## Elastic constant C44 and elastic constant C13 of crystals of space group R3m

Using MACE-MPA-0+D3(BJ) in MACE 0.3.16, we computed the elastic constant C44 and elastic constant C13 of 8 crystals of space group R3m. The table summarizes what came out.

```
crystal,C44 (GPa),C13 (GPa)
CSO,2,2.28
Hg2PbI6,4,7.89
WS2,8,10.04
Ga2In2Bi3As,13,34.42
ScAgPt3O8,15,101.32
SbAsTe2Se,21,20.17
Al3Ga2As3P2,34,51.66
AlInO3,60,121.45
```

The elastic constant C13 spans a range from 2.28 GPa for CSO up to 121.45 GPa for AlInO3. The table shows a positive tendency between elastic constant C13 and elastic constant C44. A higher elastic constant C13 mostly comes with a higher elastic constant C44.

Ga2In2Bi3As and SbAsTe2Se go against this tendency. The elastic constant C13 of Ga2In2Bi3As (34.42 GPa) is higher than that of SbAsTe2Se (20.17 GPa), yet its elastic constant C44 (13 GPa) is lower than the elastic constant C44 of SbAsTe2Se (21 GPa). The 3 crystals that contain oxygen have a mean elastic constant C13 of 75.02 GPa. The others average 24.84 GPa.